# Table of band gap, ionisation energy and surface energy for films with (11-20) faces

Listed below are 11 films with (11-20) faces with their band gap, ionisation energy and surface energy, all calculated in VASP 6.6.1 with r2SCAN.

<table>
<tr><th>crystal</th><th>crystal structure</th><th>film</th><th>band gap (eV)</th><th>ionisation energy (eV)</th><th>surface energy (J/m²)</th></tr>
<tr><td>YAlO3(11-20)</td><td>R-3c</td><td>10.5 Å</td><td>4.7</td><td>6.801</td><td>1.53</td></tr>
<tr><td>ScAlO3(11-20)</td><td>R3c</td><td>10.1 Å</td><td>4.4</td><td>6.921</td><td>1.71</td></tr>
<tr><td>Zn3SeS2(11-20)</td><td>P3m1</td><td>3.9 Å</td><td>3.2</td><td>6.243</td><td>0.39</td></tr>
<tr><td>MgZnSeS(11-20)</td><td>P3m1</td><td>10.0 Å</td><td>3.1</td><td>6.259</td><td>0.48</td></tr>
<tr><td>Cd5Te4S(11-20)</td><td>R3m</td><td>6.8 Å</td><td>1.9</td><td>5.607</td><td>0.28</td></tr>
<tr><td>In2SbP(11-20)</td><td>P3m1</td><td>4.4 Å</td><td>1.9</td><td>5.458</td><td>0.37</td></tr>
<tr><td>Cd2PCl(11-20)</td><td>P3m1</td><td>6.4 Å</td><td>1.4</td><td>5.538</td><td>0.29</td></tr>
<tr><td>SnPb4Te3S2(11-20)</td><td>R-3m</td><td>8.8 Å</td><td>1.3</td><td>4.799</td><td>0.20</td></tr>
<tr><td>In3P2N(11-20)</td><td>P3m1</td><td>7.9 Å</td><td>0.9</td><td>5.393</td><td>0.55</td></tr>
<tr><td>CaCd2P2(11-20)</td><td>P-3m1</td><td>6.4 Å</td><td>0.8</td><td>4.623</td><td>0.89</td></tr>
<tr><td>Ga5Sb2As2P(11-20)</td><td>R3m</td><td>6.2 Å</td><td>0.5</td><td>5.149</td><td>0.63</td></tr>
</table>

The band gap and the ionisation energy mostly rise together across the table. One exception is YAlO3(11-20). It has a larger band gap than ScAlO3(11-20), 4.7 eV against 4.4 eV, but a lower ionisation energy, 6.801 eV against 6.921 eV. At 4.7 eV, the band gap of YAlO3(11-20) is the largest in the table. That of Ga5Sb2As2P(11-20), at 0.5 eV, is the smallest. Crystals that contain phosphorus, 5 in number, average 1.1 eV in band gap. The remaining ones average 3.1 eV.